For this table we calculated the shear modulus, minimum direct gap and minimum optical phonon frequency of 7 crystals that contain arsenic, using r2SCAN+rVV10 as implemented in VASP.

| crystal | structure | shear modulus (GPa) | minimum direct gap (eV) | min. optical phonon at Γ (cm⁻¹) |
|---|---|---|---|---|
| Al3AsP2 | P3m1 | 49 | 2.861 | 82.46 |
| Al3As2P | I-4m2 | 47 | 2.131 | 91.90 |
| Al3SbAs2 | I-4m2 | 39 | 1.575 | 75.09 |
| MoAsBr | R3m | 32 | 0.961 | 144.96 |
| BAs | P-6m2 | 40 | 0.876 | 27.82 |
| In3As2P | I-4m2 | 30 | 0.406 | 51.26 |
| InAs | wurtzite | 28 | 0.168 | 39.59 |

The highest shear modulus in this set belongs to Al3AsP2 (49 GPa). The lowest belongs to InAs (28 GPa). Crystals with a larger minimum direct gap tend to have a higher shear modulus as well, though not in every case. One exception is Al3SbAs2. Its minimum direct gap is larger than that of BAs (1.575 eV against 0.876 eV), yet its shear modulus is lower (39 GPa against 40 GPa).